The densities of states near the Fermi level of crystals of three elements

For 13 crystals of three elements, the table gives the densities of states near the Fermi level as calculated with WC in GPAW. All structures used here had previously been relaxed with PBEsol. The mean atomic mass is not a result of the calculations but follows from the formula.

```
crystal             DOS within 0.2 eV of the Fermi level (states/eV per atom)  mean atomic mass (u)
Zn3Pt3Bi2 (Pmm2)                                                         0.40                 149.9
TaNb3P4 (Pmmm)                                                           0.69                  72.9
CeRh2P2 (P4/nmm)                                                         0.92                  81.6
Zn3Pt3Sb2 (Pmm2)                                                         0.39                 128.1
Zr3CN (R-3)                                                              0.73                  59.9
Ti2SnP (P6_3/mmc)                                                        0.78                  61.4
Sc2Hf2Al3 (P6/mmm)                                                       0.83                  75.4
TaNbSe5 (I4mm)                                                           0.53                  95.5
Co2CuAg3 (P2/m)                                                          0.90                  84.2
NaW2O6 (Fm-3m)                                                           0.15                  54.1
ZnCuO2 (P4/nmm)                                                          0.31                  40.2
Ni3Cu3Sn2 (Pm)                                                           0.48                  75.5
NbReW2 (P4mm)                                                            0.50                 161.7
```

Across these crystals, the density of states near the Fermi level gives no clear indication of the mean atomic mass. The 3 crystals that contain zinc have a mean density of states near the Fermi level of 0.37 states/eV per atom, the others one of 0.65 states/eV per atom. In the table, the highest density of states near the Fermi level belongs to CeRh2P2 (0.92 states/eV per atom) and the lowest density of states near the Fermi level to NaW2O6 (0.15 states/eV per atom).